Below are 16 crystals that contain gold with their density of states near the Fermi level, maximum atomic spin moment and degree of spin polarisation near the Fermi level. All values are calculated, with PBEsol in SIESTA. Before the calculations, the crystal structures had been relaxed with PBE.

```json
[
  {"crystal": "TiAu3 (I4/mmm)", "DOS within 0.2 eV of the Fermi level (states/eV per atom)": 0.8, "max. spin moment of an atom (μB)": 0.225, "degree of spin polarisation (%)": 7.4},
  {"crystal": "CuAuPtRu (Pmm2)", "DOS within 0.2 eV of the Fermi level (states/eV per atom)": 1.1, "max. spin moment of an atom (μB)": 0.459, "degree of spin polarisation (%)": 9.8},
  {"crystal": "NiAu (R-3m)", "DOS within 0.2 eV of the Fermi level (states/eV per atom)": 1.3, "max. spin moment of an atom (μB)": 0.483, "degree of spin polarisation (%)": 68.8},
  {"crystal": "Ni5Au2 (C2/m)", "DOS within 0.2 eV of the Fermi level (states/eV per atom)": 1.8, "max. spin moment of an atom (μB)": 0.564, "degree of spin polarisation (%)": 78.5},
  {"crystal": "NiCuAuPt (Pmm2)", "DOS within 0.2 eV of the Fermi level (states/eV per atom)": 1.1, "max. spin moment of an atom (μB)": 0.613, "degree of spin polarisation (%)": 60.4},
  {"crystal": "Cd3CoAgAu3 (P4mm)", "DOS within 0.2 eV of the Fermi level (states/eV per atom)": 0.6, "max. spin moment of an atom (μB)": 1.516, "degree of spin polarisation (%)": 48.9},
  {"crystal": "Co2Au3 (R-3m)", "DOS within 0.2 eV of the Fermi level (states/eV per atom)": 1.2, "max. spin moment of an atom (μB)": 1.849, "degree of spin polarisation (%)": 75.5},
  {"crystal": "CoCuAuPt (Pmm2)", "DOS within 0.2 eV of the Fermi level (states/eV per atom)": 0.9, "max. spin moment of an atom (μB)": 1.921, "degree of spin polarisation (%)": 70.6},
  {"crystal": "CoCuAu2Pd2 (Pm)", "DOS within 0.2 eV of the Fermi level (states/eV per atom)": 1.0, "max. spin moment of an atom (μB)": 1.994, "degree of spin polarisation (%)": 64.3},
  {"crystal": "VAu4 (I4/m)", "DOS within 0.2 eV of the Fermi level (states/eV per atom)": 1.0, "max. spin moment of an atom (μB)": 2.113, "degree of spin polarisation (%)": 68.0},
  {"crystal": "Fe2CuAuBi2 (P-4m2)", "DOS within 0.2 eV of the Fermi level (states/eV per atom)": 1.0, "max. spin moment of an atom (μB)": 2.648, "degree of spin polarisation (%)": 56.5},
  {"crystal": "FeCuAuPt (Pmm2)", "DOS within 0.2 eV of the Fermi level (states/eV per atom)": 0.7, "max. spin moment of an atom (μB)": 3.153, "degree of spin polarisation (%)": 64.8},
  {"crystal": "Fe2Ni3Au3 (P-4m2)", "DOS within 0.2 eV of the Fermi level (states/eV per atom)": 1.1, "max. spin moment of an atom (μB)": 3.169, "degree of spin polarisation (%)": 76.8},
  {"crystal": "Mn4Zn3Au (P4/mmm)", "DOS within 0.2 eV of the Fermi level (states/eV per atom)": 0.6, "max. spin moment of an atom (μB)": 3.782, "degree of spin polarisation (%)": 33.6},
  {"crystal": "MnCuAuPt (Pmm2)", "DOS within 0.2 eV of the Fermi level (states/eV per atom)": 0.3, "max. spin moment of an atom (μB)": 3.999, "degree of spin polarisation (%)": 3.1},
  {"crystal": "Cs2MnAuCl6 (P-3m1)", "DOS within 0.2 eV of the Fermi level (states/eV per atom)": 0.6, "max. spin moment of an atom (μB)": 4.244, "degree of spin polarisation (%)": 58.2}
]
```

The density of states near the Fermi level tends to grow with the degree of spin polarisation near the Fermi level, with some exceptions. I note FeCuAuPt and CuAuPtRu as one departure from the rule. The degree of spin polarisation near the Fermi level of FeCuAuPt (64.8 %) is higher than that of CuAuPtRu (9.8 %), and still its density of states near the Fermi level, 0.7 states/eV per atom, is lower than 1.1 states/eV per atom. Of the crystals listed, Ni5Au2 has the highest density of states near the Fermi level (1.8 states/eV per atom) and MnCuAuPt the lowest density of states near the Fermi level (0.3 states/eV per atom).